I ran PBEsol calculations in GPAW for 9 films with (0001) faces that contain silver, and the table gives their work function and density of states near the Fermi level.

| crystal | crystal structure | film | work function (eV) | DOS within 0.2 eV of the Fermi level (states/eV per atom) |
|---|---|---|---|---|
| Cu2Ag(0001) | – | 7 Å, Cu at the surface | 4.632 | 0.350 |
| TiAg(0001) | – | 9 Å, Ag at the surface | 3.969 | 1.078 |
| Li3Ag(0001) | P6_3/mmc | 11.6 Å | 3.480 | 0.506 |
| Ag(0001) | hcp | 9.5 Å | 4.591 | 0.303 |
| CdAg3(0001) | P6_3/mmc | 9.5 Å | 4.631 | 0.439 |
| Li2AgP(0001) | P6_3/mmc | 15.2 Å | 1.996 | 0.080 |
| LaAg2Au9(0001) | – | 7 Å, Ag at the surface | 4.915 | 0.328 |
| Mg3Ag(0001) | P6_3/mmc | 4.9 Å | 3.824 | 0.566 |
| AgPd2(0001) | – | 7 Å, Pd at the surface | 5.410 | 0.957 |

In this set, TiAg(0001) has the highest density of states near the Fermi level and Li2AgP(0001) the lowest density of states near the Fermi level, with values of 1.078 states/eV per atom and 0.080 states/eV per atom. Knowing the work function of a crystal in this set says little about its density of states near the Fermi level.